### Computed density of states near the Fermi level, phonon-limited resistivity at 300 K and electron mean free path at 300 K for crystals of three elements

We calculate the density of states near the Fermi level, phonon-limited resistivity at 300 K and electron mean free path at 300 K of 13 crystals of three elements with r2SCAN, using the unnamed code, and collect the values in the table below.

```
crystal                DOS within 0.2 eV of the Fermi level (states/eV per atom)  resistivity from phonons at 300 K (μΩ cm)  electron mean free path at 300 K (nm)
Li2PdH2 (I4/mmm)                                                            0.08                                      11.21                                     37
SrCuO2 (P4/mmm)                                                             0.17                                      10.77                                     20
In3NiPd (P3m1)                                                              0.30                                       8.11                                     19
Ta2Si3Ge (Amm2)                                                             0.26                                      10.11                                     14
BaRu2As2 (I4/mmm)                                                           0.34                                      29.09                                     10
Ta3CN2 (Amm2)                                                               0.21                                      26.14                                      8
Ta2Al3Ni (R-3m)                                                             0.48                                      21.37                                      8
Mg2InN (R-3m)                                                               0.25                                      30.45                                      6
ZrNbSi (P3m1)                                                               0.59                                      24.34                                      5
LiInSn (half-Heusler)                                                       0.42                                      21.40                                      5
Ta2WN3 (Amm2)                                                               0.35                                      43.18                                      4
HfMoSi (Fmmm)                                                               0.67                                      51.48                                      3
TiMoN (Imma)                                                                0.58                                      49.34                                      3
```

The density of states near the Fermi level ranges from 0.08 states/eV per atom for Li2PdH2 to 0.67 states/eV per atom for HfMoSi. Crystals with a higher density of states near the Fermi level mostly have a shorter electron mean free path at 300 K. The tendency does not hold between In3NiPd and Ta3CN2: the density of states near the Fermi level is 0.30 states/eV per atom for In3NiPd and 0.21 states/eV per atom for Ta3CN2, but the electron mean free path at 300 K is 19 nm for In3NiPd and 8 nm for Ta3CN2, so In3NiPd has the longer electron mean free path at 300 K. Likewise, BaRu2As2 reaches a higher density of states near the Fermi level than Mg2InN, 0.34 states/eV per atom compared with 0.25 states/eV per atom, while its electron mean free path at 300 K is longer, with 10 nm for BaRu2As2 and 6 nm for Mg2InN. Among the 3 crystals that contain silicon, the mean density of states near the Fermi level is 0.51 states/eV per atom, against 0.32 states/eV per atom for all other entries.